All values of density of states near the Fermi level, density and mean nearest-neighbour distance in the table refer to 16 crystals that contain chlorine and were computed with VASP at the PBEsol level.

```
crystal      structure  DOS within 0.2 eV of the Fermi level (states/eV per atom)  density (g/cm³)  mean nearest-neighbour distance (Å)
Ni2NCl            P3m1                                                        0.8              5.4                               1.9069
LuScPCl            R3m                                                        0.4              6.0                               2.6234
Sb2PClO         P4/nmm                                                        0.2              5.3                               2.5461
Co4AsC2Cl        P-6m2                                                        0.5              7.3                               2.0785
KNaWCl6          F-43m                                                        1.0              3.5                               2.5826
Ce2MnN2Cl2      I4/mmm                                                        1.5              6.4                               2.3695
Ga2AsCl         Pmn2_1                                                        0.1              4.0                               2.4256
Ce2AsICl2         P4mm                                                        2.8              6.2                               2.9673
Ba2Hf2SiCl5       Immm                                                        0.3              5.5                               2.6983
CsTiICl2        P4/mmm                                                        0.8              4.3                               2.8068
Cs2AlTlCl6      P4/mmm                                                        0.1              3.8                               2.7477
KLiWCl6          F-43m                                                        1.0              3.4                               2.5765
BaZrPCl            R3m                                                        0.4              5.0                               2.7505
K2ScTlCl6       P4/mmm                                                        0.1              2.8                               2.7510
RbAu3IBrCl2     P4/mmm                                                        0.3              7.4                               2.8016
K2AgWCl6         Fm-3m                                                        1.3              3.8                               2.6481
```

In this set of crystals, knowing the density of states near the Fermi level gives little indication of the density. The density ranges from 2.8 g/cm³ for K2ScTlCl6 to 7.4 g/cm³ for RbAu3IBrCl2.